Crystals with the spinel structure: volumes per atom

PBEsol calculations in VASP give the volumes per atom of the 12 crystals with the spinel structure listed here. The mean atomic mass is not a calculated result but follows from the formula.

| crystal | mean atomic mass (u) | volume per atom (Å³) |
|---|---|---|
| LiCr2O4 | 24.99 | 9.731 |
| Na2MoO4 | 29.42 | 13.410 |
| AlNi2O4 | 29.77 | 9.376 |
| AlCo2O4 | 29.83 | 9.661 |
| K2MoO4 | 34.02 | 17.319 |
| LiMo2O4 | 37.55 | 10.150 |
| Co2NiS4 | 43.54 | 13.887 |
| CoRh2O4 | 46.96 | 10.689 |
| Rb2MoO4 | 47.27 | 19.311 |
| Cd2SnO4 | 58.22 | 13.910 |
| Co2NiSe4 | 70.35 | 16.431 |
| In2HgS4 | 79.78 | 23.019 |

As a rule, where the mean atomic mass is higher, the volume per atom is larger too. Against this tendency, CoRh2O4 has a higher mean atomic mass than K2MoO4 (46.96 u against 34.02 u) and yet a smaller volume per atom (10.689 Å³ against 17.319 Å³).

AlNi2O4 and LiCr2O4 also run against the tendency, since the mean atomic mass is higher for AlNi2O4 (29.77 u against 24.99 u) but the volume per atom of AlNi2O4 (9.376 Å³) is smaller than that of LiCr2O4 (9.731 Å³). The series Na2MoO4 13.410 Å³, K2MoO4 17.319 Å³, Rb2MoO4 19.311 Å³ replaces one element by the next in its group, and each step raises the volume per atom. The largest volume per atom in the table belongs to In2HgS4, 23.019 Å³, the smallest to AlNi2O4, 9.376 Å³.